We computed work function, mean nearest-neighbour distance and density of states near the Fermi level with PBE in GPAW 26.7.0 for 7 films with (001) faces, and the table gives the results.

```
crystal,crystal structure,film,work function (eV),mean nearest-neighbour distance (Å),DOS within 0.2 eV of the Fermi level (states/eV per atom)
HfC(001),–,"9 Å, Hf at the surface",3.91,2.28,0.15
HfNbC2(001),–,"9 Å, Hf at the surface",3.50,2.22,0.28
NbWMoSi6(001),–,"10 Å, Nb at the surface",4.71,2.59,0.49
AlAs(001),–,"8 Å, Al at the surface",4.83,2.60,0.55
Co3Ni2Si10(001),C2/m,8.1 Å,4.85,2.30,0.56
BaZn2(001),Imma,8.2 Å,2.71,2.82,0.79
Ti(001),fcc,12.3 Å,4.01,2.83,2.13
```

- The largest mean nearest-neighbour distance in the table belongs to Ti(001) (2.83 Å), the smallest to HfNbC2(001) (2.22 Å).
- The mean nearest-neighbour distance and the density of states near the Fermi level move in the same direction for most of these crystals, with a larger mean nearest-neighbour distance generally meaning a higher density of states near the Fermi level.
- The tendency does not hold for HfC(001) and HfNbC2(001). The mean nearest-neighbour distance is 2.28 Å for HfC(001) and 2.22 Å for HfNbC2(001), while the density of states near the Fermi level is 0.15 states/eV per atom and 0.28 states/eV per atom respectively, so the density of states near the Fermi level of HfC(001) is lower.
- Although BaZn2(001) and Ti(001) share nearly the same mean nearest-neighbour distance, 2.82 Å and 2.83 Å, their densities of states near the Fermi level of 0.79 states/eV per atom and 2.13 states/eV per atom are clearly different.